**Electronic permittivity and minimum direct gap of crystals that contain carbon**

This table gives electronic permittivity and minimum direct gap for 7 crystals that contain carbon. Calculations done in the unnamed code at the r2SCAN level. Relaxation was done separately, with PBEsol. The mean atomic mass column comes from the formula, not from the calculations.

| crystal | structure | electronic relative permittivity | mean atomic mass (u) | minimum direct gap (eV) |
|---|---|---|---|---|
| HfSiC2 | P6_3mc | 11.05 | 58 | 1.328 |
| SiC | P3m1 | 6.61 | 20 | 3.537 |
| Si2SnC3 | Imm2 | 7.48 | 35 | 1.485 |
| BC2N | P222_1 | 5.49 | 12 | 2.468 |
| SiC | wurtzite | 6.58 | 20 | 4.479 |
| Ti2Si3C5 | P3m1 | 10.33 | 24 | 1.454 |
| SiC | zinc blende | 6.52 | 20 | 5.057 |

Largest value of minimum direct gap is for SiC (zinc blende) (5.057 eV). Smallest is for HfSiC2 (1.328 eV). Most crystals here follow one pattern. The higher the electronic permittivity, the smaller the minimum direct gap. A few break it. Compare SiC (wurtzite) and BC2N. SiC (wurtzite) has the higher electronic permittivity, 6.58 against 5.49. But its minimum direct gap is larger, 4.479 eV against 2.468 eV. SiC (P3m1) and SiC (zinc blende) barely differ in electronic permittivity (6.61, 6.52). In minimum direct gap they are well apart (3.537 eV, 5.057 eV).